We calculate the change in volume per atom and distance to the site's neighbours of 8 oxygen-doped crystals that contain nitrogen. We use r2SCAN and run the calculations in VASP. The table below shows the results.

| crystal | crystal structure | defect | change in volume (%) | mean distance to neighbours (Å) |
|---|---|---|---|---|
| Sc3Ga2InN6 | Cm | O-doped, cell of 24 atoms | 0.1 | 2.2801 |
| YN | rock salt | O-doped, cell of 32 atoms | -0.5 | 2.4797 |
| Zr3CN | R3c | O-doped, cell of 30 atoms | -0.1 | 2.3275 |
| MgSnN2 | R3m | O-doped, cell of 28 atoms | 0.7 | 2.0939 |
| ZrTi4N5 | R-3m | O-doped, cell of 40 atoms | 0.2 | 2.2195 |
| ScAlN2 | P3m1 | O-doped, cell of 36 atoms | -0.6 | 2.0154 |
| MgTiN2 | Pnma | O-doped, cell of 32 atoms | -0.1 | 2.1184 |
| W4MoN5 | P-6m2 | O-doped, cell of 40 atoms | 1.1 | 2.3096 |

We find no clear link between the change in volume per atom and the distance to the site's neighbours in these crystals. O-doped W4MoN5 has the largest change in volume per atom in the table, at 1.1 %. O-doped ScAlN2 has the smallest, at -0.6 %.